The table below lists the Fermi velocity and formation energy of 9 crystals of the Cu3Au type, all calculated with PBE in CP2K.

| crystal | mean Fermi velocity (×10⁵ m/s) | formation energy (eV/atom) |
|---|---|---|
| HfAl3 | 8.22 | -0.407 |
| LiPd3 | 3.13 | -0.260 |
| FeNi3 | 3.17 | -0.109 |
| LuTl3 | 6.75 | -0.105 |
| InAg3 | 11.94 | -0.029 |
| PtW3 | 6.07 | -0.010 |
| ScZr3 | 3.24 | 0.025 |
| Ni3Au | 2.24 | 0.076 |
| AgMo3 | 6.20 | 0.437 |

Whatever connection there may be between formation energy and Fermi velocity, it does not show up in these numbers. Looking at formation energy alone, AgMo3 leads with 0.437 eV/atom, and HfAl3 trails with -0.407 eV/atom.